Table of distance to the site's neighbours and change in volume per atom for point defects in crystals that contain indium

Here are 12 point defects in crystals that contain indium. The distance to the site's neighbours and change in volume per atom in each row come from r2SCAN+rVV10 calculations run in the unnamed code.

| crystal | crystal structure | defect | mean distance to neighbours (Å) | change in volume (%) |
|---|---|---|---|---|
| AlInP2 | P-4m2 | Sn-doped, cell of 32 atoms | 2.56 | 0.1 |
| InNi | CsCl type | 6.25% Co | 2.70 | 0.2 |
| CuInS2 | I-42d | Ag-doped, cell of 32 atoms | 2.49 | -0.7 |
| InO | I4/mmm | 10% Pb | 2.30 | 3.6 |
| InAs | zinc blende | C-doped, cell of 32 atoms | 2.21 | -3.4 |
| InN | zinc blende | 6.25% Zr | 2.08 | 0.5 |
| Mg2InAgS4 | I-42m | Bi-doped, cell of 40 atoms | 2.77 | 2.3 |
| AlGa2InSbAs3 | Cm | Cd-doped, cell of 32 atoms | 2.62 | -0.4 |
| Ti2In5 | P4/mbm | Cd-doped, cell of 28 atoms | 3.03 | -0.1 |
| GaInBiAs | R3m | Zn-doped, cell of 28 atoms | 2.55 | -1.9 |
| InGe2SbTe5 | P3m1 | As-doped, cell of 36 atoms | 2.97 | -1.2 |
| GaIn3Se4 | P3m1 | Sn-doped, cell of 32 atoms | 2.75 | 1.8 |

Sorting by distance to the site's neighbours does not bring the change in volume per atom into any clear order. The change in volume per atom ranges from -3.4 % for C-doped InAs up to 3.6 % for InO with 10% Pb.